For 8 films that contain oxygen, the band gap and electron affinity were calculated with MS2 in GPAW, and the results are collected below. The crystal structures had been relaxed beforehand with a different method, PBE.

```
crystal         crystal structure                     film  band gap (eV)  electron affinity (eV)
MgO(0001)                       –  11 Å, Mg at the surface           3.59                     2.1
SiCO4(010)                      –    8 Å, O at the surface           6.17                     2.6
Al2O3(11-20)                  R-3                    9.7 Å           4.02                     3.5
Si2TeC2O7(010)                  –   8 Å, Te at the surface           1.91                     3.6
Mg3Zn2O5(0001)                  –  11 Å, Zn at the surface           2.12                     3.8
TiGe2O6(001)                   C2                    5.9 Å           3.18                     4.8
GaPO4(100)                    I-4                   10.0 Å           3.43                     5.2
GeO2(001)                P4_2/mnm                    7.3 Å           0.74                     6.6
```

Crystals with a larger band gap tend to have a smaller electron affinity. One exception is GaPO4(100), which has a larger band gap than Si2TeC2O7(010) (3.43 eV against 1.91 eV) but a larger electron affinity (5.2 eV against 3.6 eV). Of the crystals in the table, GeO2(001) has the largest electron affinity, at 6.6 eV, while MgO(0001) has the smallest, at 2.1 eV.